### Computed values for crystals that contain sulfur: mean nearest-neighbour distance, density and formation energy

Below are the mean nearest-neighbour distance, density and formation energy of 10 crystals that contain sulfur. None of these numbers comes from experiment. They were all calculated in VASP 6.6.1 at the PBE+D3(BJ) level.

```
crystal       structure  mean nearest-neighbour distance (Å)  density (g/cm³)  formation energy (eV/atom)
FeSbS4               Cm                               2.4507            4.452                     -0.2528
BiSb2AsTe4S2         Cm                               2.7423            6.368                     -0.1552
Ti2WMoS8           P3m1                               2.4094            4.916                     -1.1055
ReWSe2S2          P-3m1                               2.4428            8.960                     -0.4893
Sn2SeS3          Pmn2_1                               2.6065            4.895                     -0.4826
NbPt3Se2S6         P2/m                               2.4290            7.588                     -0.5266
Sn2TeS3          P2_1/m                               2.6153            5.113                     -0.3811
ReMoS4               Cm                               2.3860            6.661                     -0.7055
Zr2CS2           I4/mmm                               2.3933            4.338                     -0.9021
BaSnSO2          P4/mmm                               2.3803            5.861                     -1.7320
```

There is a trend here. As the mean nearest-neighbour distance goes up, the formation energy tends to go up too. Expect some exceptions. Here is a case that breaks the rule. Ti2WMoS8 has a mean nearest-neighbour distance of 2.4094 Å, ReMoS4 one of 2.3860 Å. So the mean nearest-neighbour distance is larger for Ti2WMoS8. Its formation energy is -1.1055 eV/atom, though, and that is lower than -0.7055 eV/atom for ReMoS4. In this set, BiSb2AsTe4S2 has the largest mean nearest-neighbour distance: 2.7423 Å. BaSnSO2 lies at the other end, with 2.3803 Å.